### Worked example: mean nearest-neighbour distance and density of states near the Fermi level of single layers that contain phosphorus

Using CP2K at the LDA level, we computed the mean nearest-neighbour distance and density of states near the Fermi level of 12 single layers that contain phosphorus. The table collects these results.

| crystal | mean nearest-neighbour distance (Å) | DOS within 0.2 eV of the Fermi level (states/eV per atom) |
|---|---|---|
| MnFePBr | 2.2813 | 0.7 |
| ZrTiPTe2 | 2.6223 | 0.5 |
| ZnFePBr | 2.3575 | 0.5 |
| CdFePBr | 2.4411 | 0.5 |
| CaNiPI | 2.5869 | 0.8 |
| FeCoPBr | 2.1696 | 0.6 |
| FeNiPBr | 2.1791 | 0.6 |
| MnPSe3 | 2.2923 | 0.4 |
| ZrMnPTe2 | 2.5304 | 0.4 |
| SbP2 | 2.3712 | 0.3 |
| Hg2PBr | 2.5342 | 0.1 |
| InPN2 | 1.7901 | 0.2 |

Of the crystals in the table, CaNiPI has the highest density of states near the Fermi level, 0.8 states/eV per atom, and Hg2PBr has the lowest, 0.1 states/eV per atom. Knowing the mean nearest-neighbour distance of a crystal here tells us little about its density of states near the Fermi level.

The 5 crystals that contain iron have a mean density of states near the Fermi level of 0.6 states/eV per atom, the others one of 0.4 states/eV per atom. Compare ZrMnPTe2 and Hg2PBr. The mean nearest-neighbour distance hardly differs (2.5304 Å against 2.5342 Å), while the density of states near the Fermi level differs clearly (0.4 states/eV per atom against 0.1 states/eV per atom).